Calculations with SevenNet-l3i5+D3(BJ) in SevenNet 0.13.0 give the density and mean nearest-neighbour distance of the 14 crystals that contain beryllium listed here.

```
crystal             density (g/cm³)  mean nearest-neighbour distance (Å)
BeF2 (P6_222)                  2.12                                1.553
BeF2 (P3_121)                  2.38                                1.555
KBe2BO3F2 (R-3c)               2.41                                1.600
BeO (P4_2/mnm)                 2.92                                1.614
LiBeN (P2_1/c)                 2.03                                1.749
Be4S3O (P-43m)                 2.61                                1.853
BeS (zinc blende)              2.45                                2.084
BeBr2 (Ibam)                   3.64                                2.189
BeSe (P-3m1)                   4.00                                2.206
BeIBr (Ima2)                   4.13                                2.264
BeTe (zinc blende)             5.22                                2.417
MgBe3Te4 (P-43m)               4.80                                2.484
Mg3BeTe4 (P-43m)               4.08                                2.593
BeCdHgTe3 (P3m1)               6.40                                2.636
```

On the whole, the density and the mean nearest-neighbour distance rise together: where the density is higher, the mean nearest-neighbour distance is mostly larger too. One counterexample is BeF2 (P3_121), whose density of 2.38 g/cm³ is higher than that of LiBeN (2.03 g/cm³), although its mean nearest-neighbour distance, 1.555 Å, is smaller than the 1.749 Å of LiBeN. With 2.41 g/cm³ and 2.45 g/cm³, KBe2BO3F2 and BeS are nearly matched in density. In mean nearest-neighbour distance, however, they differ clearly: 1.600 Å for KBe2BO3F2 and 2.084 Å for BeS. The mean nearest-neighbour distance ranges from 1.553 Å for BeF2 (P6_222) to 2.636 Å for BeCdHgTe3.